# Results for films that contain bromine: band gap and ionisation energy

With PBEsol in GPAW 26.7.0, the band gap and ionisation energy were calculated for 9 films that contain bromine, and the table collects the results.

| crystal | crystal structure | film | band gap (eV) | ionisation energy (eV) |
|---|---|---|---|---|
| Ca2BrN(11-20) | R-3m | 5.5 Å | 0.60 | 2.9 |
| Cs2ScCoBr6(10-10) | P-3m1 | 19.7 Å | 0.83 | 3.3 |
| Cu2AsBr(11-20) | P3m1 | 5.3 Å | 0.31 | 4.8 |
| CuBr(110) | zinc blende | 15.8 Å | 0.86 | 5.1 |
| Cs5Br4Cl(100) | I4/m | 16.9 Å | 4.08 | 5.5 |
| TlBr(110) | rock salt | 4.6 Å | 3.37 | 5.7 |
| CsSrBr3(001) | Pnma | 4.0 Å | 3.86 | 6.1 |
| Cs2SnBr6(111) | Fm-3m | 12.5 Å | 1.54 | 6.3 |
| LiBr(10-10) | wurtzite | 14.3 Å | 4.82 | 7.1 |

On the whole, the band gap rises with the ionisation energy, though not in every case. The tendency does not hold for Cs2SnBr6(111) and Cs5Br4Cl(100): the ionisation energy of Cs2SnBr6(111) is higher (6.3 eV against 5.5 eV), but its band gap, 1.54 eV, is smaller than that of Cs5Br4Cl(100), 4.08 eV. In the table, the largest band gap belongs to LiBr(10-10) (4.82 eV) and the smallest band gap to Cu2AsBr(11-20) (0.31 eV).